Table of crystals that contain tantalum with density, mean nearest-neighbour distance and formation energy

The following table holds calculated density, mean nearest-neighbour distance and formation energy for 16 crystals that contain tantalum. VASP 6.6.1 was used with PBEsol for all of them.

```
crystal                density (g/cm³)  mean nearest-neighbour distance (Å)  formation energy (eV/atom)
TaWO4 (Cmmm)                     10.45                               1.9921                      -2.293
YTaGe2O8 (I-4m2)                  6.35                               1.8207                      -2.486
TaInSe2 (P-6m2)                   8.19                               2.6674                      -0.663
Ta2Ni (antifluorite)             13.74                               2.5463                       0.350
TaNbC (P31m)                     11.58                               2.1684                      -0.593
TaCoSn (half-Heusler)            11.65                               2.5505                      -0.342
Ta2NbW3 (Cmmm)                   16.90                               2.7661                      -0.064
Ta2Ga3 (P4/m)                    11.96                               2.6316                      -0.186
TaAl2Pt (I4/mmm)                 11.53                               2.7887                      -0.313
Ta3CN2 (Ima2)                    14.05                               2.0835                      -1.021
RbK3Ta4O12 (C2)                   5.84                               2.0673                      -2.707
TaNb5C6 (Amm2)                    8.76                               2.2537                      -0.219
TaIrSn (half-Heusler)            13.94                               2.6700                      -0.525
Ti2TaPd3Si2Ge (Pm)                9.02                               2.5033                      -0.759
TaNbBi2 (Pc)                     12.85                               2.8469                       0.376
Ta2NbWO8 (Imm2)                   9.19                               1.9951                      -2.496
```

Crystals with a larger mean nearest-neighbour distance mostly have a higher formation energy as well. Compare TaInSe2 with TaNb5C6. TaInSe2 has a mean nearest-neighbour distance of 2.6674 Å, TaNb5C6 one of 2.2537 Å. Still, TaInSe2 has a lower formation energy, with -0.663 eV/atom against -0.219 eV/atom. 4 crystals in the table contain oxygen. Their mean formation energy is -2.495 eV/atom. The mean for the others is -0.330 eV/atom. No crystal in the table has a formation energy above that of TaNbBi2, which is 0.376 eV/atom. No crystal has one below that of RbK3Ta4O12, which is -2.707 eV/atom.